# Crystals that contain silicon, calculated minimum direct gaps

The table holds minimum direct gaps for 7 crystals that contain silicon. The values come from WC calculations run in GPAW. Before these calculations, each structure was relaxed with PBEsol. Unlike the other columns, the mean atomic mass needs no calculation beyond the formula.

| crystal | minimum direct gap (eV) | mean atomic mass (u) |
|---|---|---|
| TiSi2O6 (C222) | 4.278 | 22 |
| Si2Sn (I-4m2) | 0.254 | 58 |
| ZrSi3O8 (C2) | 5.386 | 25 |
| HfSiGe2O8 (Cmmm) | 2.233 | 40 |
| SiGe2SnO8 (Cmmm) | 1.742 | 35 |
| SiO2 (P4_32_12) | 5.809 | 20 |
| SiO2 (Fddd) | 5.740 | 20 |

The tendency is clear but not strict: a larger minimum direct gap usually means a lower mean atomic mass. An exception: ZrSi3O8, with minimum direct gap 5.386 eV, has a mean atomic mass of 25 u, while TiSi2O6, with minimum direct gap 4.278 eV, has 22 u. So ZrSi3O8 has the larger minimum direct gap, but its mean atomic mass is higher. The largest minimum direct gap in the table belongs to SiO2 (P4_32_12) (5.809 eV), the smallest to Si2Sn (0.254 eV).